The table below lists the layer spacing, energy above the bulk and mean nearest-neighbour distance of 11 sheets that contain tin. All values were calculated with LDA in CP2K 2026.2.

<table>
<tr><th>crystal</th><th>form</th><th>layer spacing (Å)</th><th>energy above the bulk (J/m²)</th><th>mean nearest-neighbour distance (Å)</th></tr>
<tr><td>SnF4</td><td>4 layers</td><td>3.73</td><td>0.523</td><td>1.930</td></tr>
<tr><td>Ti3SnSe8</td><td>2 layers</td><td>5.89</td><td>0.259</td><td>2.535</td></tr>
<tr><td>ZnSn3O4</td><td>2 layers</td><td>4.68</td><td>0.359</td><td>2.085</td></tr>
<tr><td>SnS2</td><td>4 layers</td><td>5.61</td><td>0.225</td><td>2.555</td></tr>
<tr><td>ZnSnTeSe</td><td>2 layers</td><td>14.83</td><td>1.103</td><td>2.650</td></tr>
<tr><td>SnSe2</td><td>3 layers</td><td>5.88</td><td>0.210</td><td>2.696</td></tr>
<tr><td>TiSn2Se2S4</td><td>2 layers</td><td>5.72</td><td>0.229</td><td>2.490</td></tr>
<tr><td>PbSnS2</td><td>3 layers</td><td>5.65</td><td>0.503</td><td>2.592</td></tr>
<tr><td>SnO</td><td>4 layers</td><td>4.68</td><td>0.496</td><td>2.207</td></tr>
<tr><td>SnPbO2</td><td>4 layers</td><td>4.77</td><td>0.336</td><td>2.233</td></tr>
<tr><td>CaSnI2F2</td><td>2 layers</td><td>8.90</td><td>0.200</td><td>2.661</td></tr>
</table>

The mean nearest-neighbour distance ranges from 1.930 Å for SnF4 to 2.696 Å for SnSe2. Broadly speaking, the layer spacing increases with the mean nearest-neighbour distance in this set, so that a larger mean nearest-neighbour distance generally means a larger layer spacing. The tendency does not hold for every pair. Compare SnS2 and TiSn2Se2S4: SnS2 has the larger mean nearest-neighbour distance (2.555 Å against 2.490 Å), while its layer spacing is smaller (5.61 Å against 5.72 Å). SnSe2 and ZnSnTeSe likewise do not follow the pattern. Of the two, SnSe2 has the larger mean nearest-neighbour distance (2.696 Å, compared with 2.650 Å for ZnSnTeSe). Its layer spacing, however, is smaller, with 5.88 Å for SnSe2 and 14.83 Å for ZnSnTeSe.